The table lists the mean nearest-neighbour distance and net spin moment per atom of 7 crystals of space group P2_1/m, as calculated with PBE in Quantum ESPRESSO.

```
crystal  mean nearest-neighbour distance (Å)  net moment per atom (μB)
FeCo                                    2.43                      2.22
Co2NiIr                                 2.50                      1.09
Ni2Pt                                   2.54                      0.59
LiV2O4                                  1.93                      0.43
FeCoB2                                  1.96                      0.27
HfVO4                                   1.86                      0.17
TiVO4                                   1.80                      0.17
```

- Of all entries, the mean nearest-neighbour distance is largest for Ni2Pt (2.54 Å) and smallest for TiVO4 (1.80 Å).
- The mean nearest-neighbour distance is mostly larger where the net spin moment per atom is larger.
- An exception is formed by FeCo and Ni2Pt: the net spin moment per atom of FeCo (2.22 μB) is larger than that of Ni2Pt (0.59 μB), yet its mean nearest-neighbour distance (2.43 Å) is smaller than that of Ni2Pt (2.54 Å).